The table covers 8 point defects in crystals that contain niobium. For each one it lists the distance to the site's neighbours, substitution energy and change in volume per atom, as calculated in SevenNet 0.13.0 with SevenNet-0.

| crystal | crystal structure | defect | mean distance to neighbours (Å) | substitution energy (eV) | change in volume (%) |
|---|---|---|---|---|---|
| Nb4AsP3 | Pmm2 | Te-doped, cell of 32 atoms | 2.7835 | 0.9 | 1.404 |
| NbCo6Mo | P-6m2 | Pt-doped, cell of 24 atoms | 2.6225 | −0.5 | 2.188 |
| TaNb2CN2 | P3m1 | Pb-doped, cell of 24 atoms | 2.4541 | 4.6 | 2.719 |
| NbN | WC type | C-doped, cell of 36 atoms | 2.2445 | 1.7 | 0.316 |
| Nb4VC2N3 | P-6m2 | Ti-doped, cell of 40 atoms | 2.1500 | −0.6 | 0.229 |
| NbWC | P3m1 | Fe-doped, cell of 27 atoms | 2.1246 | 1.0 | −0.944 |
| Ta3NbO10 | Amm2 | H-doped, cell of 28 atoms | 2.0548 | 4.1 | −0.866 |
| Ba2ScNbO6 | Fm-3m | Ti-doped, cell of 40 atoms | 2.0469 | 1.0 | −1.350 |

As a rule, the crystals with a larger distance to the site's neighbours also have a larger change in volume per atom, though the rule is not strict. A counterexample is Te-doped Nb4AsP3, which has a larger distance to the site's neighbours than Pb-doped TaNb2CN2 (2.7835 Å against 2.4541 Å) and still a change in volume per atom that is smaller (1.404 % against 2.719 %). If we sort the table by distance to the site's neighbours, Te-doped Nb4AsP3 comes out on top with 2.7835 Å and Ti-doped Ba2ScNbO6 at the bottom with 2.0469 Å. Each defect is taken as neutral, and any atom added or removed is exchanged with the pure element.